## Substitution energy and distance to the site's neighbours of aluminium-doped crystals that contain mercury

This table covers 9 aluminium-doped crystals that contain mercury. For each crystal it gives substitution energy and distance to the site's neighbours. The values come from PET-OMAD-S calculations run in UPET 0.3.1.

| crystal | crystal structure | defect | substitution energy (eV) | mean distance to neighbours (Å) |
|---|---|---|---|---|
| HgS | zinc blende | Al-doped, cell of 32 atoms | -2.14 | 2.29 |
| HgPd | P4/mmm | Al-doped, cell of 32 atoms | -1.10 | 2.81 |
| Hg2TeSe | R3m | Al-doped, cell of 28 atoms | -1.05 | 2.58 |
| HgSn2Pb3Se6 | P-1 | Al-doped, cell of 36 atoms | -0.30 | 2.69 |
| MgHgS2 | R3m | Al-doped, +1.5% biaxial strain in the (0001) plane, cell of 28 atoms | -1.75 | 2.29 |
| ZnHg2Te3 | Imm2 | Al-doped, cell of 30 atoms | -0.04 | 2.65 |
| MgHg4Te5 | I-4m2 | Al-doped, cell of 30 atoms | -0.52 | 2.65 |
| LaHg | P4/mmm | Al-doped, +3% biaxial strain in the (001) plane, cell of 32 atoms | 0.52 | 3.51 |
| CdHgTeSe | R3m | Al-doped, cell of 28 atoms | -0.44 | 2.58 |

In this table, a higher substitution energy tends to go with a larger distance to the site's neighbours. The tendency has exceptions. The tendency does not hold for every pair. For Al-doped CdHgTeSe, the substitution energy is higher than for Al-doped HgPd (-0.44 eV and -1.10 eV), but the distance to the site's neighbours is smaller (2.58 Å and 2.81 Å).

The defects considered here are neutral. Atoms removed or added are exchanged with the pure elements.